# Computed Debye temperature, minimum optical phonon frequency, band gap and shear modulus for crystals of space group Cm

We calculated the Debye temperature, minimum optical phonon frequency, band gap and shear modulus of 15 crystals of space group Cm with PBE, using VASP, and list them in the following table.

```
crystal,elastic Debye temperature (K),min. optical phonon at Γ (cm⁻¹),band gap (eV),shear modulus (GPa)
Cs2Rb2Se3S3,127.23,30,1.008,5.7
AlIn2As2P,291.98,59,0.460,31.7
MgZn3Se4,255.99,51,1.389,22.6
ZnCd2Te3,173.03,29,0.598,15.5
Mg2Cd2TeSe3,196.93,36,1.019,14.8
Rb2K2Se3S3,162.26,34,0.852,7.3
YAlIn2N4,408.14,88,0.671,50.4
ZrTiPb2O6,266.19,30,2.847,28.0
MgBe3O4,882.31,211,5.486,83.5
Ga4SbAsP2,338.33,53,0.000,40.9
Sc2SiGeO7,578.81,97,4.347,59.6
Sc2TiSiO7,593.66,143,3.977,57.1
VMoH,504.12,156,0.000,85.1
Al4AsP3,490.35,91,1.488,45.2
Y2ScNbO7,390.71,90,4.186,34.8
```

Crystals with a higher minimum optical phonon frequency tend to have a higher Debye temperature as well. The trend does not hold for Mg2Cd2TeSe3 and ZrTiPb2O6, among others: Mg2Cd2TeSe3 has the higher minimum optical phonon frequency of the two (36 cm⁻¹ against 30 cm⁻¹) but a lower Debye temperature (196.93 K against 266.19 K).